Take 8 crystals of space group C2/m that contain boron. Their net spin moments per atom outside the frozen 4f shells were worked out with PBE in VASP, and that is what the table shows. Keep in mind that the mean atomic mass is fixed by the formula and isn't calculated.

| crystal | mean atomic mass (u) | net moment per atom, without frozen 4f (μB) |
|---|---|---|
| Nd2Fe13Co4B2 | 61 | 1.584 |
| Sm2Fe4NiB4 | 57 | 0.548 |
| Tb7Cr4B9 | 71 | 0.406 |
| Ho2Co5B4 | 61 | 0.069 |
| Sm2Ho6Ni5B12 | 69 | 0.000 |
| Tb2Cr17B2 | 58 | 0.000 |
| DyFe6Ni6B6 | 48 | 0.000 |
| Tm2V17B2 | 58 | 0.000 |

The 3 crystals that contain iron have a mean net spin moment per atom outside the frozen 4f shells of 0.711 μB, while the others average 0.095 μB. In this table the mean atomic mass and the net spin moment per atom outside the frozen 4f shells don't show any clear relation to each other.